**Crystals of space group Cmc2_1 that contain oxygen: band gaps**

ABINIT calculations at the LDA level were carried out for 7 crystals of space group Cmc2_1 that contain oxygen, and the resulting band gaps are tabulated below. The calculations were performed on structures previously relaxed at the PBE level. The mean atomic mass given in the table is derived from the formula, not from the calculations.

| crystal | mean atomic mass (u) | band gap (eV) |
|---|---|---|
| Li4SnS3O | 28.74 | 1.547 |
| Li4TiS3O | 20.87 | 1.720 |
| Ti2N2O | 27.95 | 2.016 |
| Li4ZrS3O | 25.68 | 2.502 |
| Ge2N2O | 37.85 | 2.512 |
| Hf2N2O | 80.20 | 3.205 |
| Si2N2O | 20.04 | 4.777 |

No clear relation between the band gap and the mean atomic mass is apparent in this table. Averaged over the 3 crystals that contain sulfur, the band gap is 1.923 eV. For the other crystals the average is 3.127 eV.

Measured band gaps are usually larger than those calculated with LDA.